Below you find the density of states near the Fermi level and change in volume per atom for 6 point defects in crystals that contain rhodium. The numbers are calculated values. We used HSE06 in the unnamed plane-wave code.

<table>
<tr><th>crystal</th><th>crystal structure</th><th>defect</th><th>DOS within 0.4 eV of the Fermi level (states/eV per atom)</th><th>change in volume (%)</th></tr>
<tr><td>Rh3Se8</td><td>R-3</td><td>Ni-doped, cell of 33 atoms</td><td>0.21</td><td>0.2</td></tr>
<tr><td>TaAl5Rh4</td><td>P4/mmm</td><td>Ge-doped, cell of 40 atoms</td><td>0.26</td><td>0.2</td></tr>
<tr><td>Ti2Rh</td><td>I4/mmm</td><td>5.56% Nb</td><td>0.34</td><td>0.5</td></tr>
<tr><td>InRh</td><td>CsCl type</td><td>6.25% Ni</td><td>0.40</td><td>−0.4</td></tr>
<tr><td>VRh</td><td>P4/mmm</td><td>Mn-doped, cell of 32 atoms</td><td>0.62</td><td>−0.2</td></tr>
<tr><td>Cr3Rh</td><td>Pm-3n</td><td>Cu-doped, cell of 32 atoms</td><td>0.82</td><td>−0.5</td></tr>
</table>

- Compare the density of states near the Fermi level with the change in volume per atom. On the whole, a higher density of states near the Fermi level comes with a smaller change in volume per atom.
- Compare Ti2Rh with 5.56% Nb with Ni-doped Rh3Se8. The density of states near the Fermi level is 0.34 states/eV per atom for Ti2Rh with 5.56% Nb and 0.21 states/eV per atom for Ni-doped Rh3Se8. By the tendency, you would expect the opposite of what we find: the change in volume per atom of Ti2Rh with 5.56% Nb is larger, 0.5 % against 0.2 %.
- Of all crystals here, Ti2Rh with 5.56% Nb has the largest change in volume per atom: 0.5 %. Cu-doped Cr3Rh has the smallest change in volume per atom: −0.5 %.